# Maximum zone-centre phonon frequency without LO shift, volume per atom, minimum optical phonon frequency and formation energy of crystals of space group C2/m: Calculated Values

Calculated with MACE-MPA-0 in MACE 0.3.16, the maximum zone-centre phonon frequency without LO shift, volume per atom, minimum optical phonon frequency and formation energy of 11 crystals of space group C2/m are collected in the table below.

| crystal | max. phonon at Γ, no LO shift (cm⁻¹) | volume per atom (Å³) | min. optical phonon at Γ (cm⁻¹) | formation energy (eV/atom) |
|---|---|---|---|---|
| Mg2SiGeO6 | 749.13 | 8.9 | 146.9 | -2.4133 |
| FeCo2Ni2 | 242.27 | 11.1 | 137.6 | -0.0077 |
| ZrTiCo4Si4 | 472.60 | 13.3 | 108.7 | -0.7290 |
| GaIn2Cu3O6 | 643.80 | 13.4 | 76.6 | -1.3205 |
| Ni3AuSn4 | 219.90 | 19.1 | 61.4 | -0.2246 |
| Cu5PtSn6 | 202.73 | 19.7 | 46.2 | -0.1214 |
| CuAu7 | 152.20 | 17.5 | 42.5 | 0.0020 |
| HfRuSn2O6 | 719.02 | 13.2 | 34.2 | -1.8569 |
| MgZn2Cd2O5 | 467.33 | 11.5 | 30.6 | -1.5441 |
| ZrNbO4 | 597.67 | 13.9 | -89.9 | -3.0143 |
| ZrW5N6 | 654.09 | 11.0 | -322.3 | -0.3114 |

As the maximum zone-centre phonon frequency without LO shift increases, the volume per atom mostly decreases. GaIn2Cu3O6 and FeCo2Ni2 run against this tendency: GaIn2Cu3O6 has the higher maximum zone-centre phonon frequency without LO shift (643.80 cm⁻¹ against 242.27 cm⁻¹), yet its volume per atom is larger, 13.4 Å³ against 11.1 Å³. A mean volume per atom of 17.3 Å³ holds for the 3 crystals that contain tin. The remaining ones average 12.6 Å³. Negative entries among the phonon frequencies correspond to imaginary modes. A structure with an imaginary frequency is not stable in its present form. These calculations say nothing about whether each crystal can be made, and some of them exist only on paper.